# Data on films that contain nitrogen: mean nearest-neighbour distance, surface energy, band gap and ionisation energy

The table lists the mean nearest-neighbour distance, surface energy, band gap and ionisation energy of 8 films that contain nitrogen, calculated with PBE in GPAW.

| crystal | crystal structure | film | mean nearest-neighbour distance (Å) | surface energy (J/m²) | band gap (eV) | ionisation energy (eV) |
|---|---|---|---|---|---|---|
| Sc4InN5(010) | Immm | 4.6 Å | 2.1691 | 1.00 | 1.1 | 3.866 |
| AlIn5N6(10-10) | P31m | 15.8 Å | 2.0484 | 1.31 | 0.5 | 5.316 |
| YAlN2(11-20) | R3m | 6.8 Å | 1.9569 | 0.81 | 1.4 | 3.515 |
| GeSnN2(010) | Ima2 | 7.8 Å | 1.9303 | 0.97 | 1.2 | 4.633 |
| ZnGeN2(11-20) | P3m1 | 6.4 Å | 1.8659 | 1.05 | 0.4 | 5.380 |
| SiGeN2O(100) | P2_1 | 9.7 Å | 1.6997 | 1.58 | 2.7 | 6.758 |
| AlB2N3(010) | Cm | 4.0 Å | 1.5488 | 2.10 | 1.0 | 5.191 |
| BN(11-20) | wurtzite | 7.7 Å | 1.4999 | 2.17 | 4.0 | 6.638 |

Across the table, the surface energy tends to be lower in crystals whose mean nearest-neighbour distance is larger. Sc4InN5(010) departs from this pattern relative to YAlN2(11-20). Its mean nearest-neighbour distance is larger, 2.1691 Å against 1.9569 Å, while its surface energy is higher, 1.00 J/m² against 0.81 J/m². The same holds for AlIn5N6(10-10) and GeSnN2(010): although the mean nearest-neighbour distance of AlIn5N6(10-10) is larger, at 2.0484 Å against 1.9303 Å for GeSnN2(010), the surface energy of AlIn5N6(10-10) is higher, at 1.31 J/m² against 0.97 J/m². Sc4InN5(010) has the largest mean nearest-neighbour distance, 2.1691 Å, while BN(11-20) has the smallest, 1.4999 Å.